# The band gaps of crystals that contain fluorine from calculation

Gathered in the table are 11 crystals that contain fluorine, together with their band gaps as calculated with VASP 6.6.1 using G0W0@r2SCAN. The structures had been optimised beforehand with r2SCAN, a different method from that of the present calculations. The mean atomic mass given in the table is not a calculated result but follows directly from the chemical formula.

```
crystal           band gap (eV)  mean atomic mass (u)
Li2SiF6 (P321)           13.470                 17.33
Li2HfF6 (P-31m)          12.125                 34.04
Li2GeF6 (P321)           11.680                 22.28
Li2ZrF6 (P-31m)          11.091                 24.34
CaF2 (fluorite)          10.825                 26.02
Li2SnF6 (P321)           10.131                 27.40
BaTiF6 (R-3m)             8.520                 37.40
Li2PbF6 (P321)            6.783                 37.23
BaYSe2F (P4/mmm)          3.033                 80.64
Sc2In2N3F3 (C2)           2.974                 41.86
Sc2In2P3F3 (C2)           1.359                 46.95
```

At one end of the range of band gaps stands Li2SiF6 with 13.470 eV, at the other Sc2In2P3F3 with 1.359 eV. In most of these crystals a higher mean atomic mass is matched by a smaller band gap, although this holds as a tendency rather than a rule. One departure from the trend concerns Li2HfF6 and Li2ZrF6. Although the mean atomic mass of Li2HfF6 is higher, at 34.04 u compared with 24.34 u, its band gap is larger, 12.125 eV against 11.091 eV. The 6 crystals that contain lithium have a mean band gap of 10.880 eV, compared with 5.342 eV for the remainder. The band gap drops at each step through Li2SiF6 13.470 eV, Li2GeF6 11.680 eV, Li2SnF6 10.131 eV, Li2PbF6 6.783 eV, a series in which only one element moves down its group.